Using MACE 0.3.16 at the MACE-MPA-0 level, the density and mean nearest-neighbour distance were computed for 11 crystals that contain bromine, and the table below reports them. The mean atomic mass listed here is derived from the formula, not computed by the workflow.

```
crystal     structure  mean atomic mass (u)  density (g/cm³)  mean nearest-neighbour distance (Å)
Cs2AgBiBr6      Fm-3m                106.21            4.605                               3.1170
In2AsBr3       P4/mmm                 90.71            4.973                               2.8049
CsPbIBr2       P4/mmm                125.36            4.482                               3.2931
CsPbBr3          Pnma                115.96            4.718                               3.1567
K2ReBr3Cl3        R3m                 67.83            3.561                               2.6999
CaBr2          rutile                 66.63            3.193                               2.9150
SrHgPBr          Pmm2                 99.77            5.124                               2.7818
Rb4CuPBr3       P-6m2                 75.12            2.943                               3.1536
PbBrF          P4/nmm                102.03            7.092                               2.7902
Mg2PBr           R-3m                 39.87            3.009                               2.6960
K2RuBr3Cl3        R3m                 58.37            3.182                               2.6901
```

Looking at the mean nearest-neighbour distance column, CsPbIBr2 stands at the top with 3.2931 Å, whereas K2RuBr3Cl3, at 2.6901 Å, has the smallest mean nearest-neighbour distance of the table. For most pairs of crystals in the table, the one whose mean atomic mass is higher also has the larger mean nearest-neighbour distance. The comparison between SrHgPBr and CaBr2 departs from this pattern, since SrHgPBr has the higher mean atomic mass, 99.77 u against 66.63 u, while its mean nearest-neighbour distance is smaller, 2.7818 Å against 2.9150 Å.